The table gives calculated maximum atomic spin moment, density and mean nearest-neighbour distance for 12 crystals of space group I4mm. The calculations were done in VASP at the PBEsol level.

| crystal | max. spin moment of an atom (μB) | density (g/cm³) | mean nearest-neighbour distance (Å) |
|---|---|---|---|
| GdAl3Au | 6.80 | 7.5 | 2.614 |
| GdAl3Cu | 6.82 | 5.6 | 2.514 |
| Fe2NiPt2 | 2.76 | 14.6 | 2.479 |
| MnCoPt | 2.86 | 13.6 | 2.467 |
| Fe8PbSbAs2 | 2.48 | 9.0 | 2.451 |
| AlCoNi | 0.60 | 7.2 | 2.433 |
| Li4Fe4SbAsP2 | 0.24 | 5.0 | 2.388 |
| Hf2Ti2CrN5 | 2.32 | 9.4 | 2.092 |
| BaHfFeO4 | 2.23 | 7.9 | 2.053 |
| HfVRuN3 | 0.55 | 10.2 | 2.018 |
| LaScCoO4 | 0.91 | 6.4 | 1.989 |
| LuScNiO4 | 0.44 | 7.6 | 1.927 |

For these crystals, the maximum atomic spin moment does not follow the density in any obvious way. Whether all of these crystals can be made is not something these calculations answer, and a few exist only on paper.